Density and mean nearest-neighbour distance of crystals that contain germanium

The table lists the density and mean nearest-neighbour distance of 10 crystals that contain germanium, calculated with PBE+SOC in the unnamed code. The formula alone determines the mean atomic mass given in the table.

```
crystal   structure  density (g/cm³)  mean atomic mass (u)  mean nearest-neighbour distance (Å)
Si2GeO6          C2              3.0                 24.98                                 1.64
Si3GeC2        P3m1              3.8                 30.15                                 1.99
In2Ge2O7      Fd-3m              6.7                 44.26                                 1.97
SiGe          I-4m2              4.8                 50.36                                 2.59
TiGe          I-4m2              5.8                 60.25                                 2.57
GaGe          I-4m2              6.2                 71.18                                 2.69
GeSn3C2        P3m1              6.1                 75.46                                 2.29
RbGeIBr2     P4/mmm              4.0                 88.96                                 3.05
GePb3C2        P3m1              8.5                119.71                                 2.39
TaGe          I-4m2             11.6                126.79                                 2.60
```

Density ranges from 3.0 g/cm³ for Si2GeO6 to 11.6 g/cm³ for TaGe. The tendency is clear but not strict: a higher density usually means a higher mean atomic mass. Compare In2Ge2O7 with RbGeIBr2: density 6.7 g/cm³ against 4.0 g/cm³, mean atomic mass 44.26 u against 88.96 u. The density of In2Ge2O7 is higher, yet its mean atomic mass is lower. Density is mean atomic mass over volume per atom. For RbGeIBr2 the heavier atoms are outweighed by the larger volume per atom (37.1 Å³ against 10.9 Å³), so RbGeIBr2 is less dense than In2Ge2O7. The 3 crystals that contain silicon have a mean density of 3.9 g/cm³, the others one of 7.0 g/cm³.